Elemental crystals: Debye temperature, maximum zone-centre phonon frequency without LO shift and elastic constant C12

Below are 9 elemental crystals with their Debye temperature, maximum zone-centre phonon frequency without LO shift and elastic constant C12. Each value was computed in GPAW at the PBE level.

```
crystal,structure,elastic Debye temperature (K),"max. phonon at Γ, no LO shift (cm⁻¹)",C12 (GPa)
C,diamond,2212.39,1295,126
Si,R-3,620.17,469,39
Ge,P4_32_12,324.84,271,19
Mg,hcp,379.94,252,26
Rh,hcp,401.33,237,156
Se,P3_121,135.56,226,3
Ti,P6/mmm,472.18,219,84
Te,P3_221,159.50,130,7
Te,P3_121,160.01,130,7
```

In most cases, where the Debye temperature is higher, the elastic constant C12 is higher. Not all pairs follow the trend. Si has a higher Debye temperature than Rh (620.17 K vs. 401.33 K). Its elastic constant C12 is lower, though: 39 GPa vs. 156 GPa.